Results for films that contain antimony: mean nearest-neighbour distance, density of states near the Fermi level and work function

Each of the 8 films that contain antimony below was calculated with PBEsol in GPAW, and the table gives the resulting mean nearest-neighbour distance, density of states near the Fermi level and work function.

```
crystal           crystal structure                     film  mean nearest-neighbour distance (Å)  DOS within 0.2 eV of the Fermi level (states/eV per atom)  work function (eV)
GaPt2Sb(100)                 Pmn2_1                    3.8 Å                                 2.55                                                        0.6               4.403
Ba6SiGe3Sb2(010)                  –   8 Å, Sb at the surface                                 3.00                                                        0.9               3.207
Y2SnSb3(001)                      –    9 Å, Y at the surface                                 3.04                                                        0.3               4.246
TiFeSb(110)            half-Heusler                    8.3 Å                                 2.42                                                        0.8               4.161
TiGeSb(100)                  P4/nmm                    7.4 Å                                 2.68                                                        0.8               4.237
La2Sb2PTe(100)                    –    9 Å, P at the surface                                 2.86                                                        0.6               4.327
Sb3As(0001)                       –  15 Å, As at the surface                                 2.86                                                        0.2               4.910
GeSb(001)                 rock salt                    8.6 Å                                 2.79                                                        0.5               4.422
```

In most cases a crystal whose density of states near the Fermi level is higher than another's has a work function that is smaller. GaPt2Sb(100) and Y2SnSb3(001) go the other way. Although the density of states near the Fermi level of GaPt2Sb(100) is higher (0.6 states/eV per atom versus 0.3 states/eV per atom), its work function of 4.403 eV is larger than the 4.246 eV found for Y2SnSb3(001).